### Formation energy and elastic constant C12 of crystals that contain tungsten

For 10 crystals that contain tungsten, formation energy and elastic constant C12 were calculated with PET-OMAD-S in UPET 0.3.1 and are tabulated below. The mean atomic mass requires no calculation beyond the formula.

<table>
<tr><th>crystal</th><th>formation energy (eV/atom)</th><th>C12 (GPa)</th><th>mean atomic mass (u)</th></tr>
<tr><td>TaWGe2 (R-3m)</td><td>0.42</td><td>131.82</td><td>128</td></tr>
<tr><td>Ti5Ru4W (P4/mmm)</td><td>-0.59</td><td>128.86</td><td>83</td></tr>
<tr><td>TaW2C (R-3m)</td><td>0.02</td><td>197.45</td><td>140</td></tr>
<tr><td>Ta2WSi3C6 (P3m1)</td><td>0.12</td><td>121.24</td><td>59</td></tr>
<tr><td>TaW4Si9Ge (I4mm)</td><td>-0.41</td><td>126.61</td><td>83</td></tr>
<tr><td>W2SiC (P-6m2)</td><td>-0.12</td><td>205.74</td><td>102</td></tr>
<tr><td>VW3Si7Ge (I4mm)</td><td>-0.41</td><td>58.62</td><td>73</td></tr>
<tr><td>RuWSi2 (Heusler)</td><td>-0.27</td><td>190.80</td><td>85</td></tr>
<tr><td>TaW2Mo (P4/mmm)</td><td>-0.06</td><td>205.99</td><td>161</td></tr>
<tr><td>TaNbRuW (F-43m)</td><td>-0.10</td><td>171.46</td><td>140</td></tr>
</table>

The elastic constant C12 is highest for TaW2Mo, at 205.99 GPa, and lowest for VW3Si7Ge, at 58.62 GPa. A higher mean atomic mass tends to go with a higher elastic constant C12. TaNbRuW and W2SiC run against this trend. The mean atomic mass of TaNbRuW is higher (140 u against 102 u), but its elastic constant C12 is lower (171.46 GPa against 205.74 GPa). TaWGe2 likewise departs from the trend relative to RuWSi2, combining a higher mean atomic mass (128 u vs. 85 u) with a lower elastic constant C12 (131.82 GPa vs. 190.80 GPa). Averaged over the 3 crystals that contain germanium, the elastic constant C12 is 105.68 GPa. The remaining crystals average 174.51 GPa.